### Minimum direct gaps across crystals of two elements

The minimum direct gaps of 9 crystals of two elements were calculated with PBE0 in the unnamed plane-wave code and are gathered in the table that follows. Atomic positions and cells were taken from a prior relaxation with PBEsol. The mean atomic mass needs no calculation of this kind, since it is fixed by the formula of each crystal.

```
crystal            mean atomic mass (u)  minimum direct gap (eV)
ZnS (zinc blende)                    49                      4.1
MgO (P6_3/mmc)                       20                      5.7
Si2Sn (I4_1/amd)                     58                      1.3
ZnS (P6_3mc)                         49                      4.2
BaH2 (Pnma)                          46                      5.1
Y2O3 (P-3m1)                         45                      6.9
ZnS (NiAs type)                      49                      3.8
WSe3 (P4/ncc)                       105                      1.4
TiO2 (Pbcn)                          27                      5.0
```

No crystal here exceeds Y2O3 in minimum direct gap, and none falls below Si2Sn, whose value of 1.3 eV compares with 6.9 eV for Y2O3. As a rule, though with exceptions, a crystal whose mean atomic mass is higher has a smaller minimum direct gap.

Not every pair follows it, however. For BaH2 the mean atomic mass is 46 u and for TiO2 it is 27 u, so BaH2 has the higher mean atomic mass, but its minimum direct gap of 5.1 eV is larger than the 5.0 eV found for TiO2. A mean minimum direct gap of 5.9 eV is found for the 3 crystals that contain oxygen, compared with 3.3 eV for all other entries.